## Calculated maximum atomic spin moment and gap between filled and empty levels for nitrogen-doped crystals

Calculations with PBEsol in VASP gave the maximum atomic spin moment and gap between filled and empty levels for 15 nitrogen-doped crystals, which are tabulated below.

```
crystal     crystal structure                            defect  max. spin moment of an atom (μB)  gap between filled and empty levels (eV)
ThHfSi2O8               I-4m2         N-doped, cell of 36 atoms                             0.463                                      0.00
CdH2O2                      –  N-doped, sheet, cell of 35 atoms                             0.391                                      0.00
WO3                 ReO3 type         N-doped, cell of 32 atoms                             0.420                                      0.00
WMoO6                    P4mm         N-doped, cell of 32 atoms                             0.362                                      0.00
MgS                    P6_3mc         N-doped, cell of 48 atoms                             0.383                                      0.04
MoSeS                       –  N-doped, sheet, cell of 36 atoms                             0.177                                      0.11
Mg3Zn2HgO6                 C2         N-doped, cell of 36 atoms                             0.396                                      0.23
ZrO2                   P2_1/c         N-doped, cell of 24 atoms                             0.480                                      0.43
La3YO6                   P3m1         N-doped, cell of 30 atoms                             0.446                                      0.43
SiO2                       C2         N-doped, cell of 36 atoms                             0.534                                      0.60
YTaO4                    P2_1         N-doped, cell of 24 atoms                             0.434                                      0.64
ScInCdO4                  R3m         N-doped, cell of 28 atoms                             0.474                                      0.67
LuScSi2O7                  C2         N-doped, cell of 33 atoms                             0.491                                      0.69
MgTiO3                      –  N-doped, sheet, cell of 30 atoms                             0.497                                      0.69
NaAlH2CO5                Imma         N-doped, cell of 40 atoms                             0.493                                      0.97
```

The maximum atomic spin moment tended to rise with the gap between filled and empty levels. The comparison of N-doped Mg3Zn2HgO6 with N-doped ThHfSi2O8 ran counter to this: a gap between filled and empty levels of 0.23 eV against 0.00 eV came with a maximum atomic spin moment of 0.396 μB against 0.463 μB, so the maximum atomic spin moment of N-doped Mg3Zn2HgO6 was smaller. The calculations placed N-doped SiO2 at the top of the range in maximum atomic spin moment, with 0.534 μB, and N-doped MoSeS at the bottom, with 0.177 μB. A mean maximum atomic spin moment of 0.496 μB was found for the 3 crystals that contain silicon, and one of 0.413 μB for the rest.